### Crystals that contain germanium: band gap and formation energy

I ran rev-vdW-DF2 calculations in Quantum ESPRESSO for 7 crystals that contain germanium, and the table gives the resulting band gap and formation energy. It should be kept in mind that such calculations do not show whether every one of these crystals can be made. Some are known only as hypothetical structures.

```
crystal     structure  band gap (eV)  formation energy (eV/atom)
GeSnSb4Te8         Cm           0.15                     -0.1354
ZrSi4Ge2C3       P3m1           0.00                      0.0320
GeAs2Te5C        P3m1           0.00                      0.4442
GeSnBi4Se8       C2/m           0.27                     -0.3762
MgGeTe3            Pm           0.26                     -0.2854
Al2GeTe4         R-3m           0.00                     -0.0914
GeSiC2          P-3m1           1.00                      0.5057
```

Of the crystals listed, 4 contain tellurium. Their mean band gap is 0.10 eV, while the others have a mean of 0.42 eV. In this set of crystals, the formation energy and the band gap do not appear to be related in any clear way.